For 6 crystals that contain sulfur, the maximum zone-centre phonon frequency without LO shift and band gap were calculated with r2SCAN using GPAW 26.7.0, and the results are given below.

```json
[
  {"crystal": "BaS", "structure": "NiAs type", "max. phonon at Γ, no LO shift (cm⁻¹)": 234.28, "band gap (eV)": 2.7},
  {"crystal": "ZnAu2SiS4", "structure": "I-4", "max. phonon at Γ, no LO shift (cm⁻¹)": 477.49, "band gap (eV)": 1.0},
  {"crystal": "ZnCuAgSnS4", "structure": "I-4", "max. phonon at Γ, no LO shift (cm⁻¹)": 333.60, "band gap (eV)": 0.4},
  {"crystal": "InCuSeS", "structure": "Pmm2", "max. phonon at Γ, no LO shift (cm⁻¹)": 281.65, "band gap (eV)": 0.2},
  {"crystal": "HgS", "structure": "rock salt", "max. phonon at Γ, no LO shift (cm⁻¹)": 123.71, "band gap (eV)": 0.0},
  {"crystal": "ScCuTeS", "structure": "Pmm2", "max. phonon at Γ, no LO shift (cm⁻¹)": 377.29, "band gap (eV)": 0.0}
]
```

Within this set of crystals, the maximum zone-centre phonon frequency without LO shift cannot be inferred from the band gap, since no clear connection between the two is present. The average band gap differs between the 3 crystals that contain copper (0.2 eV) and the rest of the table (1.2 eV).